## Formation energy, volume per atom and density for a set of crystals of space group Amm2

For 11 crystals of space group Amm2, the formation energy, volume per atom and density were computed with r2SCAN, using the unnamed plane-wave code. The results are given in the table. No calculation was needed for the mean atomic mass, since it follows from the formula.

```
crystal     formation energy (eV/atom)  volume per atom (Å³)  density (g/cm³)  mean atomic mass (u)
LiTaO3                          -2.832                  12.2             6.40                  47.2
Cu3Au3Sn2                        0.033                  17.0            12.43                 127.4
MgTa2O6                         -2.895                  17.0             5.23                  53.6
GaAl3N4                         -1.345                  11.1             3.87                  25.8
RbTaO3                          -2.833                  13.3             7.87                  62.9
ZrNbSi8Ge2                       0.086                  17.4             4.40                  46.2
TiAl4W                          -0.240                  15.3             6.16                  56.6
Si5Sn                            0.103                  22.3             3.22                  43.2
TaNbO5                          -2.968                  13.8             6.08                  50.6
ScZrAg5Hg                       -0.096                  18.9             9.60                 109.5
HfTiSi4                         -0.550                  15.2             6.17                  56.4
```

Crystals with a larger volume per atom mostly have a higher formation energy as well, though this is a tendency and not a strict rule. MgTa2O6 and GaAl3N4 go against this trend. MgTa2O6 has the larger volume per atom of the two (17.0 Å³ against 11.1 Å³), yet its formation energy (-2.895 eV/atom) is lower than that of GaAl3N4 (-1.345 eV/atom). The mean volume per atom is 18.3 Å³ for the 3 crystals that contain silicon and 14.8 Å³ for all others.